The table below lists the Fermi velocity and density of 8 crystals of space group R-3m, all calculated with PBEsol in Quantum ESPRESSO.

```
crystal,mean Fermi velocity (×10⁵ m/s),density (g/cm³)
TiNbC2,6.22,6.54
AlHgO2,3.63,9.32
HgSnSe2,7.45,8.17
HgCdTe2,6.69,8.69
Cd2SeO,3.54,7.64
Zr2SN,5.67,6.47
BiTe,11.29,8.75
Cd2TeS,5.53,6.92
```

Knowing the Fermi velocity of a crystal in this set tells you little about its density. A mean density of 8.73 g/cm³ applies to the 3 crystals that contain mercury, against 7.26 g/cm³ for all other entries.